The table below lists the work function and density of states near the Fermi level of 8 films that contain titanium, calculated with PBE in VASP. Relaxation of the crystal structures had been carried out with PBEsol beforehand.

```
crystal,crystal structure,film,work function (eV),DOS within 0.2 eV of the Fermi level (states/eV per atom)
TiSiGe(100),Fdd2,7.3 Å,4.0,0.79
TiVSi2(100),Immm,6.8 Å,4.0,0.80
ZrTiSn2(100),Pmn2_1,8.5 Å,3.8,0.84
TiSi2(001),Fddd,6.4 Å,3.8,0.88
TiNiSi4(11-20),R-3m,3.6 Å,4.2,0.49
TiTa2C3(10-10),P-3m1,5.4 Å,4.4,0.62
Ti2Mo5(100),C2/m,9.8 Å,3.8,0.93
HfTiSi2Ge2(100),C2,8.7 Å,4.1,0.48
```

Density of states near the Fermi level ranges from 0.48 states/eV per atom for HfTiSi2Ge2(100) up to 0.93 states/eV per atom for Ti2Mo5(100). Work function and density of states near the Fermi level tend to move in opposite directions here, with some exceptions. Compare TiTa2C3(10-10) with HfTiSi2Ge2(100). The work function of TiTa2C3(10-10) is larger (4.4 eV against 4.1 eV), yet its density of states near the Fermi level (0.62 states/eV per atom) is higher than that of HfTiSi2Ge2(100) (0.48 states/eV per atom).